Density of states near the Fermi level and outward shift of the neighbours of point defects in crystals that contain gallium

For 9 point defects in crystals that contain gallium, the density of states near the Fermi level and outward shift of the neighbours given here were computed with PBEsol, using the unnamed plane-wave code.

```
crystal     crystal structure                                                             defect  DOS within 0.4 eV of the Fermi level (states/eV per atom)  mean outward shift of neighbours (Å)
Ga2In2Te5S                 Cm         S-on-Te antisite (next to 1 Ga and 2 In), cell of 30 atoms                                                       0.10                                 −0.11
Lu2AlGaB8                Amm2                                Ga-on-Lu antisite, cell of 24 atoms                                                       0.16                                  0.01
GaCu6Sn                 P-6m2                  Ga-on-Cu antisite (site 1 of 2), cell of 24 atoms                                                       0.27                                  0.04
Ga5Pd                  I4/mcm                        Ga vacancy (10-fold site), cell of 47 atoms                                                       0.29                                 −0.13
Mg6GaSb                  Pmm2                                Mg-on-Sb antisite, cell of 32 atoms                                                       0.45                                 −0.02
Nb2GaC               P6_3/mmc                                        C vacancy, cell of 31 atoms                                                       0.47                                 −0.01
ThGaRh                  P-62m        Ga-on-Rh antisite (next to 3 Ga and 6 Th), cell of 27 atoms                                                       0.63                                  0.05
Ti6Al5Ga                 C2/m  Al-on-Ti antisite (next to 6 Al, 2 Ga and 4 Ti), cell of 36 atoms                                                       0.80                                 −0.01
Nb6AlGa                  Pm-3                                Al-on-Ga antisite, cell of 32 atoms                                                       1.24                                  0.00
```

No consistent pattern links the density of states near the Fermi level to the outward shift of the neighbours among these crystals. Of the crystals in the table, the Ga-on-Rh antisite in ThGaRh has the largest outward shift of the neighbours, at 0.05 Å, and the Ga vacancy in Ga5Pd has the smallest, at −0.13 Å.